All values in the table come from PBE calculations in VASP 6.6.1, and they cover the ionisation energy, band gap and mean nearest-neighbour distance of 12 films with (110) faces.

| crystal | crystal structure | film | ionisation energy (eV) | band gap (eV) | mean nearest-neighbour distance (Å) |
|---|---|---|---|---|---|
| Mg2SO(110) | P4/mmm | 9.7 Å | 5.6 | 3.13 | 2.2389 |
| Cs2SnI4Br2(110) | Imm2 | 20.6 Å | 5.8 | 0.66 | 3.0682 |
| HfTiO4(110) | I4_1/amd | 7.2 Å | 7.5 | 3.01 | 1.8791 |
| YNbO4(110) | C2/c | 4.8 Å | 6.2 | 3.83 | 1.9346 |
| K2BrCl(110) | P4/mmm | 9.8 Å | 6.1 | 4.57 | 3.2210 |
| Si2N2O(110) | Cmc2_1 | 14.2 Å | 6.7 | 3.65 | 1.6666 |
| ZnBeSe2(110) | I-42d | 9.7 Å | 5.9 | 2.49 | 2.2687 |
| AlP(110) | zinc blende | 11.7 Å | 5.7 | 1.28 | 2.3561 |
| SnTe(110) | rock salt | 4.5 Å | 4.6 | 0.82 | 2.9795 |
| GaP(110) | zinc blende | 13.6 Å | 5.3 | 1.03 | 2.3659 |
| ZnGeP2(110) | I-42d | 3.9 Å | 5.7 | 1.33 | 2.2724 |
| Sc2InN3(110) | I4/mmm | 4.6 Å | 4.0 | 0.86 | 2.1764 |

Broadly speaking, a crystal with a larger band gap also has a higher ionisation energy, but the pattern is not strict. Mg2SO(110) doesn't follow this. Its band gap is larger than that of Cs2SnI4Br2(110) (3.13 eV against 0.66 eV), yet its ionisation energy, 5.6 eV, is lower than the 5.8 eV of Cs2SnI4Br2(110).